Each row is one of 12 oxygen vacancies. The columns give outward shift of the neighbours, defect formation energy and maximum shift of a host atom. Every value was calculated with r2SCAN, using VASP.

```
crystal,crystal structure,defect,mean outward shift of neighbours (Å),defect formation energy (eV),max. shift of a host atom (Å)
MgZnCdO3,Cm,"O vacancy (next to 2 Cd, 1 Mg and 1 Zn), cell of 35 atoms",-0.123,3.3,0.4
ReO3,ReO3 type,"O vacancy, cell of 31 atoms",0.006,2.1,0.1
YAlO3,Imma,"O vacancy (5-fold site), cell of 39 atoms",0.004,7.1,0.1
TaWO4,P-42_1m,"O vacancy (next to 2 Ta and 1 W), cell of 23 atoms",-0.143,6.2,0.4
CrO2,P4_2/mnm,"O vacancy, cell of 23 atoms",0.201,-0.6,0.3
MgTiAl2O6,P-3m1,"O vacancy (next to 1 Al), cell of 39 atoms",-0.066,5.8,0.1
TiO2,P6_3/mmc,"O vacancy (site 1 of 2), cell of 35 atoms",-0.170,1.4,0.2
ZnCdO2,P3m1,"O vacancy (next to 1 Cd and 3 Zn), cell of 31 atoms",-0.094,3.7,0.5
Al2O3,R-3c,"O vacancy, cell of 39 atoms",-0.040,1.9,0.1
BaSr2Ti3O9,P-3m1,"O vacancy (site 2 of 2), cell of 29 atoms",0.140,5.8,0.1
Sr2MnO4,I4/mmm,"O vacancy (next to 1 Mn), cell of 27 atoms",0.111,4.1,0.2
ScInSi2O7,C2,"O vacancy (site 1 of 4), cell of 32 atoms",-0.102,6.2,0.6
```

The defect formation energy spans from −0.6 eV for the O vacancy in CrO2 to 7.1 eV for the O vacancy in YAlO3. Knowing the defect formation energy of a crystal here says little about its outward shift of the neighbours. Defects are treated as neutral. The reference for exchanged atoms is the pure elements.